We computed densities of states near the Fermi level with PBE in GPAW 26.7.0 for 13 crystals that contain arsenic, and the table gives the results. For the structures, we relied on a prior relaxation with PBEsol. The mean atomic mass simply comes from the formula and is not an output of the calculations.

| crystal | DOS within 0.2 eV of the Fermi level (states/eV per atom) | mean atomic mass (u) |
|---|---|---|
| LiCoAs (P4/nmm) | 0.71 | 47 |
| PtAs2O6 (P-31m) | 0.37 | 49 |
| Li4NiPdAs4 (C2/m) | 0.19 | 49 |
| In2B2AsP3 (Pm) | 0.18 | 52 |
| ScAl2As3 (P-6m2) | 0.23 | 54 |
| BeGeAs2 (P3m1) | 0.07 | 58 |
| Fe2AsBr (P-6m2) | 0.89 | 67 |
| SrMn2As2 (P-3m1) | 0.36 | 69 |
| Mn2CuAgAs2 (P-4m2) | 0.56 | 72 |
| Ru2AsP (Pmn2_1) | 0.59 | 77 |
| Li3Au3AsP (P3m1) | 0.11 | 90 |
| In4Sb3As (P3m1) | 0.04 | 112 |
| SrPt2As2 (P4/nmm) | 0.56 | 126 |

There is no obvious pattern linking the density of states near the Fermi level to the mean atomic mass in these results. Looking at the density of states near the Fermi level, Fe2AsBr sits at the top with 0.89 states/eV per atom, while In4Sb3As is at the bottom with 0.04 states/eV per atom.